Here we have 9 films with (001) faces, and for each one the table lists the work function and mean nearest-neighbour distance, all calculated with PBEsol in GPAW.

```
crystal        crystal structure                     film  work function (eV)  mean nearest-neighbour distance (Å)
Co(001)                        –   9 Å, Co at the surface                 4.8                                2.426
VWMo(001)                      –  13 Å, Mo at the surface                 4.6                                2.569
InBi(001)                 P4/nmm                    4.9 Å                 4.6                                3.059
VCr2O6(001)             P4_2/mnm                   17.1 Å                 4.5                                1.838
WGe2(001)                 I4/mmm                   12.3 Å                 4.5                                2.676
InTe(001)              rock salt                   18.5 Å                 4.3                                3.041
W2Mo5(001)                     –   11 Å, W at the surface                 4.3                                2.654
CaMgCuO3(001)                  –  12 Å, Mg at the surface                 4.0                                2.017
Nb(001)                      bcc                    9.8 Å                 3.7                                2.758
```

Here the mean nearest-neighbour distance doesn't say much about the work function, and the two don't line up in any clear way. Nothing in the table has a mean nearest-neighbour distance above that of InBi(001), 3.059 Å, or below that of VCr2O6(001), 1.838 Å.